The table below covers 8 crystals that contain arsenic. The volume per atom, shear modulus, density and bulk modulus in it were calculated with MACE-MPA-0, using MACE 0.3.16.

<table>
<tr><th>crystal</th><th>volume per atom (Å³)</th><th>shear modulus (GPa)</th><th>density (g/cm³)</th><th>bulk modulus (GPa)</th></tr>
<tr><td>Al3In2As3P2 (R3m)</td><td>24.442</td><td>30</td><td>4.1</td><td>72.48</td></tr>
<tr><td>Mg3AsP (Cmme)</td><td>22.898</td><td>27</td><td>2.6</td><td>53.00</td></tr>
<tr><td>Rh2As (antifluorite)</td><td>15.537</td><td>82</td><td>10.0</td><td>205.30</td></tr>
<tr><td>AlInAsP (Pmm2)</td><td>24.759</td><td>31</td><td>4.2</td><td>73.37</td></tr>
<tr><td>Ga5As4P (I-4m2)</td><td>23.058</td><td>37</td><td>4.9</td><td>68.68</td></tr>
<tr><td>LaLuTaAsO8 (Cm)</td><td>12.794</td><td>75</td><td>7.5</td><td>156.84</td></tr>
<tr><td>BeGeAsP (R3m)</td><td>18.898</td><td>40</td><td>4.1</td><td>85.28</td></tr>
<tr><td>AlGa3In2AsP5 (Cm)</td><td>23.151</td><td>36</td><td>4.2</td><td>74.63</td></tr>
</table>

The volume per atom spans from 12.794 Å³ for LaLuTaAsO8 up to 24.759 Å³ for AlInAsP. A crystal with a larger volume per atom here usually has a lower shear modulus, though it isn't a strict rule. If you compare AlInAsP with Mg3AsP, it goes against the trend. AlInAsP has the larger volume per atom (24.759 Å³ against 22.898 Å³), and still its shear modulus (31 GPa) is higher than that of Mg3AsP (27 GPa). For the volume per atom, the 3 crystals that contain indium give a mean of 24.117 Å³, and all the others a mean of 18.637 Å³.